Films with (11-20) faces and their mean nearest-neighbour distance, work function and surface energy

For 18 films with (11-20) faces, we calculated the mean nearest-neighbour distance, work function and surface energy with PBEsol, running VASP. Here is what came out.

| crystal | crystal structure | film | mean nearest-neighbour distance (Å) | work function (eV) | surface energy (J/m²) |
|---|---|---|---|---|---|
| Cd2SnTeSe2(11-20) | P-3m1 | 8.3 Å | 2.71 | 4.464 | 0.4 |
| PdBi(11-20) | NiAs type | 10.7 Å | 2.76 | 4.361 | 0.8 |
| In3NiPd(11-20) | P3m1 | 4.4 Å | 2.67 | 4.412 | 1.0 |
| Ag3Au(11-20) | R-3m | 8.6 Å | 2.79 | 4.501 | 1.2 |
| AgAu(11-20) | WC type | 7.1 Å | 2.76 | 4.795 | 1.2 |
| GdZnSi(11-20) | P-6m2 | 10.2 Å | 2.58 | 3.964 | 1.6 |
| GaN(11-20) | R-3m | 7.9 Å | 1.68 | 4.636 | 1.7 |
| Nb2CN(11-20) | P3m1 | 6.5 Å | 1.98 | 3.822 | 1.7 |
| ZnCu6(11-20) | R-3m | 3.8 Å | 2.43 | 4.296 | 1.8 |
| CoPd(11-20) | WC type | 8.0 Å | 2.42 | 4.693 | 2.1 |
| HfTaSi2(11-20) | R-3m | 5.5 Å | 2.51 | 4.425 | 2.1 |
| CoNiPt2Si2(11-20) | R3m | 7.7 Å | 2.28 | 5.047 | 2.2 |
| YB2(11-20) | P6/mmm | 8.2 Å | 2.04 | 3.074 | 2.3 |
| GaAlN2(11-20) | R-3m | 5.8 Å | 1.93 | 4.745 | 2.5 |
| FeNi(11-20) | WC type | 8.6 Å | 2.42 | 4.415 | 2.6 |
| TaB2(11-20) | P6/mmm | 7.7 Å | 1.98 | 4.819 | 2.6 |
| MoP(11-20) | WC type | 9.6 Å | 2.41 | 4.610 | 2.7 |
| TaN(11-20) | WC type | 13.2 Å | 2.17 | 4.511 | 3.5 |

The surface energy ranges from 0.4 J/m² for Cd2SnTeSe2(11-20) up to 3.5 J/m² for TaN(11-20). As a rough rule here, the larger the mean nearest-neighbour distance, the lower the surface energy. The trend does not hold for FeNi(11-20) compared with GaN(11-20). With 2.42 Å against 1.68 Å, FeNi(11-20) has the larger mean nearest-neighbour distance, but its surface energy of 2.6 J/m² is higher than that of GaN(11-20), which is 1.7 J/m². Likewise, MoP(11-20) has a larger mean nearest-neighbour distance than Nb2CN(11-20) (2.41 Å and 1.98 Å), while its surface energy is higher, with 2.7 J/m² for MoP(11-20) and 1.7 J/m² for Nb2CN(11-20). The mean surface energy is 2.7 J/m² among the 3 crystals that contain tantalum and 1.7 J/m² among those that don't.